### Computed energy above the bulk and work function for sheets that contain antimony

Listed below are 8 sheets that contain antimony together with their energy above the bulk and work function, as calculated with PBE+D3(BJ) using GPAW.

| crystal | form | energy above the bulk (J/m²) | work function (eV) |
|---|---|---|---|
| In2BiSb | 2 layers | 0.90 | 4.5 |
| InSb | 2 layers | 0.84 | 4.6 |
| NbSbTe4 | 2 layers | 0.55 | 4.4 |
| SrSbSe2F | 2 layers | 0.63 | 4.8 |
| Cu2Sb2Se5 | single layer | 0.47 | 4.9 |
| TaSbSe4 | 2 layers | 0.46 | 5.4 |
| NbSbSe4 | single layer | 0.46 | 5.2 |
| VSbSe4 | single layer | 0.50 | 5.3 |

- The work function ranges from 4.4 eV for NbSbTe4 to 5.4 eV for TaSbSe4.
- A crystal with a higher energy above the bulk usually has a smaller work function, with some exceptions.
- InSb and NbSbTe4 run against this tendency. InSb has the higher energy above the bulk of the two (0.84 J/m² and 0.55 J/m²), while its work function is larger (4.6 eV and 4.4 eV).